Below are the work function and surface energy of 10 films that contain platinum. All values come from PBEsol calculations run in SIESTA.

| crystal | crystal structure | film | work function (eV) | surface energy (J/m²) |
|---|---|---|---|---|
| BaPt(11-20) | NiAs type | 10.0 Å | 1.3 | 0.9 |
| InPtSn(010) | Pmmn | 9.1 Å | 4.4 | 1.0 |
| TiPtSi(010) | Pnma | 7.6 Å | 4.5 | 2.7 |
| Cu5Pt(10-10) | P-3m1 | 9.0 Å | 4.8 | 2.1 |
| PtSi(100) | Pnma | 8.4 Å | 4.9 | 1.9 |
| Ag3Pt(111) | Cu3Au type | 6.9 Å | 5.0 | 1.3 |
| TiPt3(111) | Cu3Au type | 6.8 Å | 5.1 | 2.3 |
| Pt2Si(100) | I4/mmm | 7.9 Å | 5.1 | 2.0 |
| PtP2(001) | Pa-3 | 8.5 Å | 5.2 | 1.8 |
| PtO(101) | P4_2/mmc | 5.3 Å | 5.5 | 1.1 |

Knowing the surface energy of a crystal here says little about its work function. TiPtSi(010) shows the highest surface energy in the table (2.7 J/m²). The lowest surface energy belongs to BaPt(11-20) (0.9 J/m²).